## Crystals of space group Amm2 and their Poisson's ratio, longitudinal speed of sound and density

The table holds calculated Poisson's ratio, longitudinal speed of sound and density. It covers 20 crystals of space group Amm2. The calculations used PET-MAD-S 1.6 in UPET.

```
crystal	Poisson's ratio	longitudinal speed of sound (km/s)	density (g/cm³)
Cs4Au4I3Br9	0.3421	2.006	5.49
Th3Al2GaRh3	0.3411	4.006	10.14
AlIn3Sb2P2	0.2953	4.264	4.91
AlGaIn2SbAs3	0.2748	4.291	5.16
SrLaAuSi3	0.2686	4.453	6.11
AlIn3SbP3	0.2964	4.636	4.59
Sc4Zr2VTe2	0.2733	4.668	5.50
Sc5ZrVTe2	0.2634	4.674	5.10
SrCa3Zn2P4	0.3244	4.724	2.87
Zn4TeS3	0.2987	4.785	4.63
Mg3CdSeS3	0.3478	5.122	3.09
AlGa3SbP3	0.2542	5.412	4.18
Ta2W3MoN6	0.3081	5.635	14.63
Al4SbAsP2	0.2597	6.008	3.28
Al4As3P	0.2517	6.105	3.38
WMoSO3	0.2964	6.349	7.80
ZrTi2TaSi8	0.2166	6.891	5.52
Hf3Nb5C7N	0.2292	7.087	9.82
AlB3SbP3	0.2311	7.690	3.75
Si22SnC	0.2333	7.926	2.64
```

Ta2W3MoN6 has the highest density in the table, 14.63 g/cm³. Si22SnC has the lowest density, 2.64 g/cm³. Sorting by longitudinal speed of sound gives no clear order in the density.